Band gaps of crystals that contain phosphorus: calculated values

I calculated the band gaps of 9 crystals that contain phosphorus with LDA, using GPAW 26.7.0, and the values are collected below. The crystal structures had been relaxed with HSE06 before these calculations. The mean atomic mass is taken from the formula and is not an output of the calculations.

```
crystal,structure,band gap (eV),mean atomic mass (u)
AlBPN,P3m1,1.318,20.69
KMg4As2P,P4/mmm,1.138,39.64
ZnSiAsP,P-4,1.125,49.84
ZnBeGeSnP4,I-4,0.839,48.70
Ga4SbP3,P6_3mc,0.455,61.70
Al2B4Sb2AsP3,Cm,0.392,42.38
AlB2SbAsP,Cm,0.252,46.04
MgSnBiP,I2_12_12_1,0.000,95.74
Ga8Sb7P,P3m1,0.000,90.07
```

Broadly, the band gap falls as the mean atomic mass rises across the table, though not in every case. One exception is ZnSiAsP: its mean atomic mass is higher than that of Al2B4Sb2AsP3 (49.84 u against 42.38 u), yet its band gap is larger (1.125 eV against 0.392 eV). Averaged over the 4 crystals that contain antimony, the band gap is 0.275 eV, against 0.884 eV for the rest. LDA tends to give band gaps that are smaller than measured ones.